**Computed elastic constant C33, minimum optical phonon frequency and elastic constant C44 of some crystals of space group R3m**

For 8 crystals of space group R3m, the following table gives the elastic constant C33, minimum optical phonon frequency and elastic constant C44. All values were calculated with PBE, using VASP.

\begin{tabular}{lrrr}
\hline
crystal & C33 (GPa) & min. optical phonon at Γ (cm⁻¹) & C44 (GPa) \\
\hline
Mg2PCl & 23.4 & 68.49 & 9.26 \\
MgAlGaSe4 & 47.3 & 33.92 & 10.46 \\
HgCdTe2 & 58.8 & 23.47 & 11.28 \\
NaAsSeS & 69.0 & 47.16 & 22.08 \\
InAlN2 & 329.4 & 140.85 & 61.45 \\
ZrHfNi2Sn2 & 217.8 & 109.47 & 78.72 \\
Zr2Co2BiSb & 202.9 & 111.76 & 80.46 \\
GeSiC2 & 471.5 & 168.37 & 144.94 \\
\hline
\end{tabular}

No crystal in the table exceeds GeSiC2 in minimum optical phonon frequency, which reaches 168.37 cm⁻¹ there, and none falls below HgCdTe2, at 23.47 cm⁻¹. Crystals with a higher elastic constant C33 mostly have a higher minimum optical phonon frequency as well. Compare HgCdTe2 with Mg2PCl. The elastic constant C33 of HgCdTe2 is 58.8 GPa, that of Mg2PCl 23.4 GPa, and yet the minimum optical phonon frequency of HgCdTe2 (23.47 cm⁻¹) is lower than that of Mg2PCl (68.49 cm⁻¹).